## Calculated density of states near the Fermi level and formation energy of crystals of space group P4/mmm

For each of 11 crystals of space group P4/mmm, the table shows the density of states near the Fermi level and formation energy. These are calculated values (HSE06, the unnamed code).

```
crystal   DOS within 0.2 eV of the Fermi level (states/eV per atom)  formation energy (eV/atom)
CdPbSe2                                                       0.111                      −0.551
Al4Ni3Ag                                                      0.231                      −0.524
CdSnSe2                                                       0.161                      −0.486
CdSnS2                                                        0.128                      −0.465
AgPd2Sn                                                       0.427                      −0.456
CdGeSe2                                                       0.065                      −0.380
Pt2WMo                                                        0.553                      −0.236
TiAl5Cu                                                       0.449                      −0.228
Ti2TaMo3                                                      1.164                      −0.012
In2Cu                                                         0.312                       0.039
VCu3                                                          0.566                       0.112
```

Crystals with a higher formation energy tend to have a higher density of states near the Fermi level as well. CdGeSe2 and Al4Ni3Ag go against this. CdGeSe2 has the higher formation energy (−0.380 eV/atom against −0.524 eV/atom), yet its density of states near the Fermi level is lower (0.065 states/eV per atom against 0.231 states/eV per atom). Averaged over the 4 crystals that contain cadmium, the density of states near the Fermi level is 0.116 states/eV per atom. For the others it is 0.529 states/eV per atom. The density of states near the Fermi level has no steady trend down the group: CdGeSe2 0.065 states/eV per atom, CdSnSe2 0.161 states/eV per atom, CdPbSe2 0.111 states/eV per atom.